Calculations with LDA in SIESTA gave the mean nearest-neighbour distance, effective hole mass, formation energy and minimum direct gap of 9 crystals of three elements, which are listed here.

| crystal | structure | mean nearest-neighbour distance (Å) | hole mass (mₑ) | formation energy (eV/atom) | minimum direct gap (eV) |
|---|---|---|---|---|---|
| LiYTe2 | R-3m | 2.9773 | 0.41 | -1.37 | 1.89 |
| AlGaS3 | R-3 | 2.3624 | 0.59 | -1.09 | 1.80 |
| Sn4SeS7 | Pm | 2.5947 | 0.63 | -0.59 | 0.86 |
| WMo3Te8 | Pmm2 | 2.7158 | 1.31 | -0.20 | 0.73 |
| Al2SbAs | P-4m2 | 2.5230 | 0.19 | -0.30 | 0.70 |
| BaNaP | P-62m | 3.0622 | 0.27 | -0.91 | 0.68 |
| SrCN2 | R-3m | 1.5801 | 0.77 | -1.14 | 4.20 |
| Li7TaS6 | R3 | 2.3627 | 0.43 | -1.36 | 1.12 |
| PbTiO3 | cubic perovskite | 2.1087 | 0.41 | -2.76 | 1.54 |

Across the table, the formation energy generally falls as the minimum direct gap rises. SrCN2 and PbTiO3 run against this tendency: SrCN2 has the larger minimum direct gap (4.20 eV against 1.54 eV), yet its formation energy is higher (-1.14 eV/atom against -2.76 eV/atom).